Below are 7 crystals of space group Pmm2 that contain selenium. For each, minimum optical phonon frequency and lattice parameter a were computed with PET-OMat-S+D3(BJ) in UPET 0.3.1.

| crystal | min. optical phonon at Γ (cm⁻¹) | a (Å) |
|---|---|---|
| W3MoTe2Se6 | 22 | 3.33 |
| W3MoTe4Se4 | 22 | 3.40 |
| BeCdTeSe | 62 | 4.01 |
| AlAuTeSe | -76 | 4.05 |
| ZnPbTeSe | -63 | 4.29 |
| Mg8Te7Se | 24 | 4.49 |
| CdHgTeSe | 16 | 4.50 |

Here the minimum optical phonon frequency of a crystal does not help to predict its lattice parameter a. A minus sign on a frequency means the frequency is imaginary. The structure is then unstable in this form.